Each row is one of 9 scandium-doped crystals, and the columns give its substitution energy and change in volume per atom as calculated with PBEsol using VASP.

| crystal | crystal structure | defect | substitution energy (eV) | change in volume (%) |
|---|---|---|---|---|
| TiNbCo4 | F-43m | Sc-doped, cell of 24 atoms | -0.397 | 0.56 |
| Hf2Sn2TeS7 | Cm | Sc-doped, cell of 24 atoms | 0.162 | -0.86 |
| Zr2Si | I4/mcm | Sc-doped, cell of 24 atoms | 0.448 | 0.09 |
| IrO2 | P4_2/mnm | Sc-doped, cell of 24 atoms | -6.412 | 1.56 |
| Zr2CN | P4/mmm | Sc-doped, cell of 32 atoms | -0.076 | -0.24 |
| Y2Si2O7 | C2/m | Sc-doped, cell of 33 atoms | 0.409 | -2.21 |
| ZrHfC2 | P4/mmm | Sc-doped, cell of 32 atoms | 0.973 | -0.25 |
| KSrNbPO6 | F-43m | Sc-doped, cell of 40 atoms | -4.572 | 0.24 |
| Ba2TiSnO6 | Fm-3m | Sc-doped, cell of 40 atoms | -3.130 | 0.32 |

- The highest substitution energy in the table belongs to Sc-doped ZrHfC2 (0.973 eV), the lowest to Sc-doped IrO2 (-6.412 eV).
- In most cases a crystal with a higher substitution energy than another has a smaller change in volume per atom.
- Not every pair follows this. For Sc-doped TiNbCo4 and Sc-doped KSrNbPO6 the substitution energy is -0.397 eV and -4.572 eV, and the change in volume per atom is 0.56 % and 0.24 %, so Sc-doped TiNbCo4 has the higher substitution energy but the larger change in volume per atom.
- The 4 crystals that contain oxygen have a mean substitution energy of -3.426 eV, the others one of 0.222 eV.

The defect energies are for neutral defects, with atoms exchanged with the pure elements.